Crystals of space group P-4m2 that contain sulfur and their calculated lattice parameter a and formation energy

Using Quantum ESPRESSO with LDA, the lattice parameter a and formation energy were calculated for 7 crystals of space group P-4m2 that contain sulfur, and the results are collected below.

```
crystal     a (Å)  formation energy (eV/atom)
CdPbS2     4.2539                      -0.457
CdHgS2     4.1029                      -0.453
ZnCd2HgS4  3.9832                      -0.603
CdZnS2     3.8838                      -0.769
BeSnS2     3.5732                      -0.527
ZnBeS2     3.5537                      -1.023
BeCuS2     3.3760                      -0.708
```

Among the crystals listed, CdHgS2 has the highest formation energy (-0.453 eV/atom) and ZnBeS2 the lowest (-1.023 eV/atom). As a rule, though not without exception, the crystals with a larger lattice parameter a also show a higher formation energy. The tendency does not hold for CdPbS2 and CdHgS2. Although CdPbS2 has a larger lattice parameter a (4.2539 Å, against 4.1029 Å for CdHgS2), its formation energy of -0.457 eV/atom is lower than the -0.453 eV/atom of CdHgS2.